## Crystals of space group P-3m1: density, minimum direct gap, formation energy and mean nearest-neighbour distance

Here we give the density, minimum direct gap, formation energy and mean nearest-neighbour distance of 6 crystals of space group P-3m1. The values come from PW91 calculations in GPAW 26.7.0.

| crystal | density (g/cm³) | minimum direct gap (eV) | formation energy (eV/atom) | mean nearest-neighbour distance (Å) |
|---|---|---|---|---|
| La2O3 | 6.505 | 4.0 | −3.45 | 2.4446 |
| Ba2SrO3 | 5.579 | 2.5 | −2.59 | 2.7133 |
| ScAlCu2O4 | 4.689 | 2.3 | −2.19 | 1.9079 |
| AlGaCu2O4 | 5.478 | 1.9 | −1.71 | 1.9055 |
| AlInCu2O4 | 5.676 | 1.3 | −1.52 | 1.9233 |
| CdPb2Se3 | 7.675 | 0.5 | −0.54 | 2.9867 |

The mean nearest-neighbour distance and the density tend to rise together. A larger mean nearest-neighbour distance usually comes with a higher density. Compare Ba2SrO3 and La2O3: mean nearest-neighbour distance 2.7133 Å and 2.4446 Å, density 5.579 g/cm³ and 6.505 g/cm³. Here the crystal with the larger mean nearest-neighbour distance has the lower density, against the trend.